# The calculated Young's modulus and lattice parameter a of a set of crystals with the spinel structure

The table brings together 8 crystals with the spinel structure and their Young's modulus and lattice parameter a, every figure the result of a calculation with PET-MAD-S 1.6, run in UPET.

```
crystal	Young's modulus (GPa)	a (Å)
ZrHf2N4	261.31	9.04
MgIn2O4	164.75	8.94
Na2WS4	39.01	11.06
MgAl2Se4	82.32	10.75
Na2WSe4	30.95	11.59
In2CdO4	118.46	9.19
ZnIn2O4	163.39	8.92
CaIn2O4	113.21	9.27
```

No crystal in the table has a Young's modulus above that of ZrHf2N4, which comes to 261.31 GPa, and none falls below that of Na2WSe4, at 30.95 GPa. The lattice parameter a and the Young's modulus pull in opposite directions for most of these crystals, a larger lattice parameter a generally coming with a lower Young's modulus. The comparison of ZrHf2N4 with ZnIn2O4 goes against the trend. With 9.04 Å to 8.92 Å, ZrHf2N4 has the larger lattice parameter a, but with 261.31 GPa to 163.39 GPa, its Young's modulus is the higher of the two. Although ZrHf2N4 and MgIn2O4 barely differ in lattice parameter a (9.04 Å and 8.94 Å), their Young's modulus is clearly different (261.31 GPa and 164.75 GPa).